**Work function, surface energy and band gap across films with (010) faces that contain antimony**

This entry collects the work function, surface energy and band gap of 11 films with (010) faces that contain antimony. All values come from PBE calculations run in Quantum ESPRESSO.

| crystal | crystal structure | film | work function (eV) | surface energy (J/m²) | band gap (eV) |
|---|---|---|---|---|---|
| GeSnSb2Te5(010) | Cm | 9.3 Å | 4.678 | 0.177 | 0.00 |
| NiSb2(010) | Pnnm | 9.6 Å | 4.538 | 0.720 | 0.00 |
| GaIn2Sb2As(010) | Imm2 | 13.5 Å | 4.474 | 0.373 | 0.00 |
| Al2Ni3Sb2(010) | Cm | 3.9 Å | 4.472 | 1.107 | 0.00 |
| Ru2SbP(010) | Pmn2_1 | 19.4 Å | 4.355 | 1.347 | 0.00 |
| InSb(010) | Pmmn | 15.0 Å | 4.322 | 0.286 | 0.00 |
| InAlSb2(010) | Cm | 8.6 Å | 4.263 | 0.269 | 0.00 |
| Bi3Sb(010) | Cm | 4.5 Å | 4.250 | 0.224 | 0.00 |
| BiSb(010) | P2_1/m | 13.4 Å | 4.064 | 0.358 | 0.00 |
| CaSb2(010) | P2_1/m | 10.7 Å | 3.989 | 0.550 | 0.00 |
| KSb(010) | P2_1/c | 17.7 Å | 3.182 | 0.329 | 0.00 |

Of the crystals in the table, Ru2SbP(010) has the highest surface energy, at 1.347 J/m², and GeSnSb2Te5(010) has the lowest, at 0.177 J/m². No consistent pattern links the work function to the surface energy among these crystals.